Listed below are 8 point defects in crystals that contain barium with their maximum atomic spin moment and maximum gap near the Fermi level, calculated in VASP at the PBEsol level. All calculations start from structures relaxed earlier with PBE.

| crystal | crystal structure | defect | max. spin moment of an atom (μB) | max. gap near the Fermi level (eV) |
|---|---|---|---|---|
| BaF2 | fluorite | F vacancy, cell of 23 atoms | 0.026 | 5.171 |
| Ba2LaTaO6 | R-3 | 16.7% N | 0.510 | 2.198 |
| Ba2ZrSnO6 | P4/mmm | F interstitial, cell of 31 atoms | 0.442 | 1.161 |
| BaI2 | P-62m | I vacancy (4-fold site), cell of 26 atoms | 0.027 | 2.637 |
| BaZrO3 | I4/mcm | La-doped, cell of 30 atoms | 0.165 | 3.090 |
| BaPdF4 | I4/mcm | Ba vacancy, cell of 23 atoms | 0.389 | 1.443 |
| BaSrTi2O6 | P4mm | P-doped, cell of 40 atoms | 0.300 | 0.895 |
| Ba2BiSbCl2O4 | Amm2 | Cl vacancy (21-fold site), cell of 29 atoms | 0.039 | 2.287 |

Of all entries, the F vacancy in BaF2 has the largest maximum gap near the Fermi level (5.171 eV) and P-doped BaSrTi2O6 the smallest maximum gap near the Fermi level (0.895 eV). Across the table, the maximum atomic spin moment mostly decreases as the maximum gap near the Fermi level increases. Ba2LaTaO6 with 16.7% N and P-doped BaSrTi2O6 depart from this tendency. The maximum gap near the Fermi level of Ba2LaTaO6 with 16.7% N is larger (2.198 eV against 0.895 eV), but its maximum atomic spin moment is larger (0.510 μB against 0.300 μB). A mean maximum gap near the Fermi level of 1.926 eV is found for the 5 crystals that contain oxygen, compared with 3.084 eV for the rest.